Computed mean nearest-neighbour distance and density of selected crystals of space group P-6m2

The table lists the mean nearest-neighbour distance and density of 14 crystals of space group P-6m2, calculated with PBE in GPAW. The mean atomic mass is not a calculated result. It follows from the formula.

| crystal | mean nearest-neighbour distance (Å) | density (g/cm³) | mean atomic mass (u) |
|---|---|---|---|
| Fe2AsP | 2.3368 | 6.960 | 54.40 |
| TaFeN2 | 2.1727 | 10.686 | 66.20 |
| Sc2AlBi3 | 3.0091 | 7.403 | 123.97 |
| CaMg4Zr | 3.0164 | 2.541 | 38.09 |
| Ni2AsI | 2.5067 | 7.274 | 79.80 |
| Ti3Mn3Sn2 | 2.7010 | 7.068 | 68.23 |
| Sc2TaSbN4 | 2.2502 | 7.821 | 56.08 |
| MgZnSi | 2.5768 | 3.656 | 39.26 |
| Ni4Te3Se | 2.6037 | 8.151 | 87.07 |
| ZnCdSi | 2.6206 | 5.864 | 68.62 |
| Na2CdSnO4 | 2.1267 | 4.711 | 42.64 |
| Ir6GePb | 2.7419 | 19.022 | 179.14 |
| Ba2AgAuBi2 | 3.1629 | 8.100 | 166.24 |
| LiRu6P4 | 2.4121 | 8.129 | 67.02 |

A higher mean atomic mass mostly goes with a higher density in this table. Sc2AlBi3 has a higher mean atomic mass than TaFeN2 (123.97 u against 66.20 u). Its density is nevertheless lower: 7.403 g/cm³ against 10.686 g/cm³. Density is mean atomic mass over volume per atom. For Sc2AlBi3 the mass is larger, but the volume per atom is 27.8 Å³ against 10.3 Å³ for TaFeN2, so Sc2AlBi3 comes out less dense. For Ir6GePb the density is 19.022 g/cm³, the highest density listed. For CaMg4Zr it is 2.541 g/cm³, the lowest density listed. Volumes from PBE tend to be slightly too large, which makes the densities slightly too low.